## Point defects in crystals that contain selenium: outward shift of the neighbours and maximum shift of a host atom

Here are 14 point defects in crystals that contain selenium with their outward shift of the neighbours and maximum shift of a host atom. The values were calculated with GFN1-xTB, using tblite.

| crystal | crystal structure | defect | mean outward shift of neighbours (Å) | max. shift of a host atom (Å) |
|---|---|---|---|---|
| WMoSe2S2 | P3m1 | Mo vacancy (next to 3 S and 3 Se), cell of 35 atoms | −0.077 | 0.167 |
| W3MoSe2S6 | Cm | S-on-Se antisite (next to 3 W), cell of 36 atoms | −0.003 | 0.026 |
| W2Se3S | P3m1 | Se vacancy (site 2 of 3), cell of 23 atoms | −0.075 | 0.101 |
| WSeS | R3m | S-on-Se antisite, cell of 36 atoms | −0.006 | 0.026 |
| CdPb3Te2Se2 | R-3m | Se-on-Pb antisite (next to 6 Se), cell of 32 atoms | −0.113 | 0.349 |
| W3MoSe5S3 | P3m1 | S vacancy (site 2 of 3), cell of 35 atoms | −0.116 | 0.138 |
| Pt3TeSe4S | Cm | S-on-Se antisite (site 4 of 4), cell of 27 atoms | −0.041 | 0.071 |
| WMoSe4 | P-6m2 | W-on-Mo antisite, cell of 24 atoms | −0.037 | 0.037 |
| W5Se4S6 | Cm | S vacancy (site 5 of 6), cell of 29 atoms | −0.069 | 0.137 |
| MoSeS | – | S vacancy, sheet, cell of 35 atoms | −0.099 | 0.220 |
| W2MoSe2S4 | P3m1 | Se vacancy (site 1 of 2), cell of 35 atoms | −0.075 | 0.102 |
| TaMo3Se8 | P-6m2 | Se vacancy (site 3 of 4), cell of 35 atoms | −0.212 | 0.288 |
| W2SeS3 | P3m1 | Se-on-W antisite (next to 3 S and 3 Se), cell of 24 atoms | 0.002 | 0.110 |
| NbW3SeS7 | Pm | S vacancy (site 7 of 7), cell of 23 atoms | −0.137 | 0.203 |

There is a tendency for a larger maximum shift of a host atom to go with a smaller outward shift of the neighbours. It is a tendency, not a strict rule. The tendency does not hold for the Se-on-W antisite in W2SeS3 and the S-on-Se antisite in Pt3TeSe4S. Although the Se-on-W antisite in W2SeS3 has a larger maximum shift of a host atom (0.110 Å against 0.071 Å), its outward shift of the neighbours (0.002 Å) is larger than that of the S-on-Se antisite in Pt3TeSe4S (−0.041 Å). The Se-on-W antisite in W2SeS3 has the largest outward shift of the neighbours in the table, at 0.002 Å. The smallest outward shift of the neighbours belongs to the Se vacancy in TaMo3Se8, at −0.212 Å.